We use UPET 0.3.1 with PET-OMAD-S to calculate the transverse speed of sound and linear thermal expansion coefficient at 300 K of 9 crystals of space group I-4m2. The table shows the results.

```
crystal    transverse speed of sound (km/s)  linear thermal expansion at 300 K (×10⁻⁶/K)
BaSrCu4O4                               2.0                                           17
GaIn2As3                                2.2                                            8
AlGa2Sb3                                2.3                                            6
Ga3SbAs2                                2.5                                            7
Al2GaAs3                                2.9                                            5
AlGa2P3                                 3.5                                            4
AlB2As3                                 3.7                                            5
Al2GaP3                                 3.8                                            3
Al2GaN3                                 5.1                                            4
```

Most crystals follow one pattern here: the larger the linear thermal expansion coefficient at 300 K, the lower the transverse speed of sound. The trend breaks for Ga3SbAs2 and AlGa2Sb3. Although the linear thermal expansion coefficient at 300 K of Ga3SbAs2 is larger (7 ×10⁻⁶/K, compared with 6 ×10⁻⁶/K for AlGa2Sb3), the transverse speed of sound of Ga3SbAs2 is higher (2.5 km/s, compared with 2.3 km/s).

BaSrCu4O4 has the largest linear thermal expansion coefficient at 300 K in the table (17 ×10⁻⁶/K), and Al2GaP3 has the smallest linear thermal expansion coefficient at 300 K (3 ×10⁻⁶/K). Taking the 6 crystals that contain aluminium as one group, we obtain a mean linear thermal expansion coefficient at 300 K of 4 ×10⁻⁶/K. The other crystals give 11 ×10⁻⁶/K. The linear thermal expansion coefficient at 300 K does not move steadily in either direction through the series Al2GaN3 4 ×10⁻⁶/K, Al2GaP3 3 ×10⁻⁶/K, Al2GaAs3 5 ×10⁻⁶/K, in which one element moves down its group.